## Crystals that contain arsenic: volume per atom and density

For 8 crystals that contain arsenic I have computed the volume per atom and density with PBE, using CP2K 2026.2. The results are collected in the table below.

| crystal | volume per atom (Å³) | density (g/cm³) |
|---|---|---|
| Zr7As4O8 (P-1) | 16.949 | 5.5 |
| TaAs2 (P6_222) | 17.022 | 10.8 |
| TaAs2 (C2/m) | 18.336 | 10.0 |
| Ga5InAs5N (P3m1) | 22.829 | 5.2 |
| Ga4As3P (P3m1) | 23.218 | 4.8 |
| TaAsSe4 (Cmmm) | 25.430 | 6.2 |
| Sc2Ga2SbAsP2 (Pmm2) | 26.511 | 3.8 |
| In4AsP3 (I2_12_12_1) | 27.438 | 4.7 |

No crystal in the table exceeds In4AsP3 in volume per atom (27.438 Å³), and none falls below Zr7As4O8 (16.949 Å³). There is a tendency, though not a strict one, for the volume per atom to decrease as the density increases. A counterexample: TaAs2 (C2/m) (density 10.0 g/cm³, volume per atom 18.336 Å³) and Zr7As4O8 (density 5.5 g/cm³, volume per atom 16.949 Å³). The density of TaAs2 (C2/m) is higher, yet its volume per atom is larger. Although TaAs2 (C2/m) has the larger volume per atom, it is the denser of the two because its atoms are heavier on average, with a mean atomic mass of 110 u against 56 u for Zr7As4O8. The 3 crystals that contain phosphorus have a mean volume per atom of 25.722 Å³, the others one of 20.113 Å³.